Here are 9 crystals that contain gallium. For each I give the bulk modulus, density and Young's modulus as I calculated them at the MACE-MPA-0 level with MACE 0.3.16.

| crystal | structure | bulk modulus (GPa) | density (g/cm³) | Young's modulus (GPa) |
|---|---|---|---|---|
| AlGaMo6 | Pm-3 | 272 | 9.08 | 279 |
| Y2GaInO6 | P-6m2 | 156 | 5.54 | 167 |
| YGa5N6 | Cm | 132 | 5.75 | 130 |
| LuGaAg2O4 | P1 | 122 | 7.71 | 110 |
| Sc2Nb2AlGa3Sb4 | Cm | 87 | 6.90 | 90 |
| Al2Ga2Sb2PN | P2 | 63 | 4.64 | 52 |
| Ga5Sb2As2P | Cm | 57 | 5.07 | 77 |
| AlGa2InSb3P | Pm | 49 | 4.86 | 62 |
| BaCaAl4Ga4 | Cmmm | 49 | 4.34 | 70 |

As far as I can see, Young's modulus and bulk modulus tend to rise together here. Compare BaCaAl4Ga4 with Al2Ga2Sb2PN. The Young's modulus of BaCaAl4Ga4 is 70 GPa, that of Al2Ga2Sb2PN 52 GPa, but the bulk modulus of BaCaAl4Ga4, 49 GPa, is lower than that of Al2Ga2Sb2PN, 63 GPa. Among the 4 crystals that contain antimony, the mean bulk modulus is 64 GPa, compared with 146 GPa for the remaining ones.

These results don't show which of the crystals can be made. Some of them exist only on paper.